## Computed maximum shift of a host atom and defect formation energy for carbon interstitials

The table lists the maximum shift of a host atom and defect formation energy of 16 carbon interstitials, calculated with PBEsol in GPAW 26.7.0.

```
crystal   crystal structure                                                                       defect  max. shift of a host atom (Å)  defect formation energy (eV)
Ge3C                 P6_3mc                                             C interstitial, cell of 33 atoms                            0.7                          0.38
ScNbSi4              I4/mmm                                             C interstitial, cell of 25 atoms                            0.6                          1.19
Si5C                   Imm2                                             C interstitial, cell of 31 atoms                            0.7                          1.31
Si3Ge2C                P3m1                                             C interstitial, cell of 25 atoms                            0.6                          1.46
NbAl6W                 C2/m                                             C interstitial, cell of 25 atoms                            0.2                          1.71
TlMo3Te3             P6_3/m                                             C interstitial, cell of 29 atoms                            0.1                          2.08
MoSiC2               P6_3mc                                             C interstitial, cell of 33 atoms                            0.7                          2.31
YSc3B8               P6/mmm                                             C interstitial, cell of 25 atoms                            0.4                          2.56
MnGa4                 Im-3m                                             C interstitial, cell of 31 atoms                            0.1                          2.74
Hf2TiC3               P-3m1                                             C interstitial, cell of 25 atoms                            0.4                          2.78
Ge                     Ia-3                                             C interstitial, cell of 33 atoms                            0.7                          2.89
SnC                  P6_3mc                                             C interstitial, cell of 37 atoms                            0.6                          3.33
TaSi2                P6_222                                             C interstitial, cell of 28 atoms                            0.3                          3.57
SiC5                   P3m1  C interstitial, +0.75% biaxial strain in the (0001) plane, cell of 55 atoms                            0.5                          4.59
SiC             zinc blende                                             C interstitial, cell of 55 atoms                            0.7                          7.27
C                   diamond                                             C interstitial, cell of 55 atoms                            0.6                         12.47
```

The defect formation energy spans from 0.38 eV for the C interstitial in Ge3C to 12.47 eV for the C interstitial in C. The data give no clear link between the maximum shift of a host atom and the defect formation energy.